### Current results on Fermi velocity, density and lattice parameter a for crystals with the rock-salt structure

I have now computed Fermi velocity, density and lattice parameter a for 7 crystals with the rock-salt structure with r2SCAN+D3(BJ), running VASP, and the results are collected in the following table.

```
crystal  mean Fermi velocity (×10⁵ m/s)  density (g/cm³)  a (Å)
HgS                                 5.3            9.313  5.495
LuS                                 9.8            9.103  5.326
HgI                                 6.8            8.198  6.427
CuTe                                9.7            7.982  5.418
LaO                                 7.3            7.647  5.124
CuSe                                8.5            7.275  5.067
CuS                                 7.8            5.664  4.822
```

HgI comes out with the largest lattice parameter a in the table, 6.427 Å, while the smallest lattice parameter a, 4.822 Å, belongs to CuS. As far as I can see, the density tends to follow the lattice parameter a: where the lattice parameter a is larger, the density is usually higher too. The trend does not hold for HgI and HgS. Although the lattice parameter a of HgI is larger (6.427 Å compared with 5.495 Å), its density of 8.198 g/cm³ is lower than the 9.313 g/cm³ of HgS. The mean lattice parameter a differs between the two groups, at 5.102 Å for the 3 crystals that contain copper and 5.593 Å for all others. The lattice parameter a grows steadily along CuS 4.822 Å, CuSe 5.067 Å, CuTe 5.418 Å, where one element is replaced by the next one down its group.